### Energy above the bulk, electron affinity, ionisation energy and minimum direct gap of sheets that contain tellurium

Take 15 sheets that contain tellurium. Their energy above the bulk, electron affinity, ionisation energy and minimum direct gap, as listed below, were obtained from r2SCAN+D3(BJ) calculations in GPAW.

```
crystal	form	energy above the bulk (J/m²)	electron affinity (eV)	ionisation energy (eV)	minimum direct gap (eV)
W2TeSe3	2 layers	0.464	3.98	5.34	1.4
As2Te3	2 layers	0.431	4.21	4.83	0.7
WMoTe4	single layer	0.424	3.78	4.95	1.2
Mo2TeSe2S	2 layers	0.424	4.15	5.48	1.4
HfTeSe	2 layers	0.344	4.80	4.95	1.0
Sb4Te5Se	single layer	0.323	4.25	5.02	1.0
Bi2TeSe2	3 layers	0.319	4.74	5.78	1.0
In2Bi2Sb2Te9	2 layers	0.312	4.82	5.20	0.6
Sb2Te2Se	2 layers	0.311	4.40	5.00	0.6
In2Te5	2 layers	0.307	3.97	5.16	1.4
Sn3TeSe8	2 layers	0.292	5.41	5.75	1.1
Ga5InTe6	2 layers	0.247	3.86	5.14	1.7
GaIn5Te3Se3	single layer	0.241	3.95	5.85	2.0
InTe	2 layers	0.238	3.87	5.30	1.5
Al2GaTe3	single layer	0.227	3.17	5.18	2.0
```

- Put the minimum direct gap next to the electron affinity. Where the minimum direct gap is larger, the electron affinity is mostly smaller.
- Compare Sn3TeSe8 with As2Te3. The minimum direct gap is 1.1 eV for Sn3TeSe8 and 0.7 eV for As2Te3. The electron affinity is 5.41 eV for Sn3TeSe8 and 4.21 eV for As2Te3. So here the trend breaks, since the electron affinity of Sn3TeSe8 is larger.
- 3 of the crystals contain gallium. Their average minimum direct gap comes to 1.9 eV. The other crystals average 1.1 eV.